Calculations with PBE in GPAW 26.7.0 provided the density of states near the Fermi level and formation energy of the 9 crystals of space group Pmma listed here.

| crystal | DOS within 0.2 eV of the Fermi level (states/eV per atom) | formation energy (eV/atom) |
|---|---|---|
| Si3Sn | 0.14 | 0.1193 |
| InCu2Sb | 0.36 | -0.0003 |
| PdGe | 0.36 | -0.1638 |
| PtSi | 0.36 | -0.2110 |
| CuAuSn2 | 0.36 | -0.0889 |
| InPd2Sb | 0.45 | -0.4601 |
| VMoC2 | 0.63 | -0.0986 |
| TiFeH2 | 0.72 | -0.2387 |
| TiPt | 1.02 | -0.9005 |

- In general, the formation energy is lower where the density of states near the Fermi level is higher.
- VMoC2 does not follow this tendency: its density of states near the Fermi level is higher than that of PtSi (0.63 states/eV per atom compared with 0.36 states/eV per atom), yet its formation energy is higher (-0.0986 eV/atom compared with -0.2110 eV/atom).
- The density of states near the Fermi level ranges from 0.14 states/eV per atom for Si3Sn to 1.02 states/eV per atom for TiPt.